# Crystals of the CsCl type: Fermi velocity and mean nearest-neighbour distance

Calculated values of Fermi velocity and mean nearest-neighbour distance follow for 7 crystals of the CsCl type. Method: MS2. Program: GPAW.

| crystal | mean Fermi velocity (×10⁵ m/s) | mean nearest-neighbour distance (Å) |
|---|---|---|
| BaHg | 6.5 | 3.59 |
| SrHg | 6.5 | 3.44 |
| CaHg | 8.5 | 3.25 |
| HfRu | 8.5 | 2.78 |
| TiMo | 4.1 | 2.73 |
| LiAg | 10.3 | 2.71 |
| AlIr | 4.8 | 2.59 |

The mean nearest-neighbour distance ranges from 2.59 Å for AlIr to 3.59 Å for BaHg. In this table the Fermi velocity and the mean nearest-neighbour distance show no clear relation. CaHg 3.25 Å, SrHg 3.44 Å, BaHg 3.59 Å: one element steps down its group, and the mean nearest-neighbour distance goes up at every step.